## Calculated density of states near the Fermi level and volume per atom for crystals that contain phosphorus

Calculated with LDA in SIESTA: density of states near the Fermi level and volume per atom of 7 crystals that contain phosphorus.

```
crystal     structure  DOS within 0.2 eV of the Fermi level (states/eV per atom)  volume per atom (Å³)
CrP         NiAs type                                                      0.598                  11.7
WMo4As4P           Cm                                                      0.451                  15.5
Cd3AsP           Cmme                                                      0.219                  23.6
In2PN            P3m1                                                      0.122                  19.9
ZrZn4Bi2P2     P4/mmm                                                      0.281                  21.2
Cr3Ru3P2           Pm                                                      0.844                  12.2
ScIn2AsP2       P-6m2                                                      0.142                  26.3
```

Mostly, the density of states near the Fermi level is lower in crystals whose volume per atom is larger. Cd3AsP and In2PN go against this. Cd3AsP has the larger volume per atom (23.6 Å³ against 19.9 Å³), yet its density of states near the Fermi level is higher: 0.219 states/eV per atom against 0.122 states/eV per atom. 0.844 states/eV per atom for Cr3Ru3P2 is the highest density of states near the Fermi level listed. The lowest is 0.122 states/eV per atom, for In2PN.